**Films with (100) faces that contain carbon: minimum direct gap, electron affinity and surface energy**

Here we collect calculated values of the minimum direct gap, electron affinity and surface energy for 11 films with (100) faces that contain carbon. Every value comes from PBEsol calculations run in Quantum ESPRESSO.

| crystal | crystal structure | film | minimum direct gap (eV) | electron affinity (eV) | surface energy (J/m²) |
|---|---|---|---|---|---|
| Si2GeC(100) | Pmn2_1 | 6.8 Å | 0.75 | 4.56 | 1.267 |
| Si4C(100) | I-4m2 | 3.5 Å | 0.44 | 4.40 | 1.024 |
| BaCO3(100) | C2/m | 13.5 Å | 3.95 | 1.41 | 0.355 |
| Ti2CO2(100) | I-4m2 | 9.8 Å | 0.18 | 4.19 | 1.071 |
| CO2(100) | P4_12_12 | 4.0 Å | 4.74 | 3.38 | -0.675 |
| KLaC2O6(100) | Pmn2_1 | 5.1 Å | 3.67 | 2.27 | 0.674 |
| Sr2CN2Cl2(100) | C2/m | 4.8 Å | 3.81 | 1.66 | 0.622 |
| Li2CN2(100) | I4/mmm | 7.3 Å | 3.64 | 1.35 | 0.387 |
| LaBC(100) | I4mm | 9.9 Å | 0.48 | 1.90 | 0.758 |
| Si5Ge3C2(100) | Imm2 | 3.5 Å | 0.73 | 4.41 | 0.909 |
| Si3GeC2(100) | Imm2 | 6.2 Å | 0.56 | 4.79 | 1.631 |

There is a tendency, rather than a strict rule, for a larger electron affinity to accompany a higher surface energy. The trend does not hold for CO2(100) and Sr2CN2Cl2(100). Although the electron affinity of CO2(100) is larger (3.38 eV against 1.66 eV), its surface energy of -0.675 J/m² is lower than the 0.622 J/m² of Sr2CN2Cl2(100). Compare also Si5Ge3C2(100) with Ti2CO2(100). Of the two, Si5Ge3C2(100) has the larger electron affinity, 4.41 eV as opposed to 4.19 eV, and yet the lower surface energy, 0.909 J/m² as opposed to 1.071 J/m². The surface energy ranges from -0.675 J/m² for CO2(100) up to 1.631 J/m² for Si3GeC2(100). Of the crystals in the table, 4 contain silicon. Their surface energy averages 1.208 J/m², against 0.456 J/m² for the others.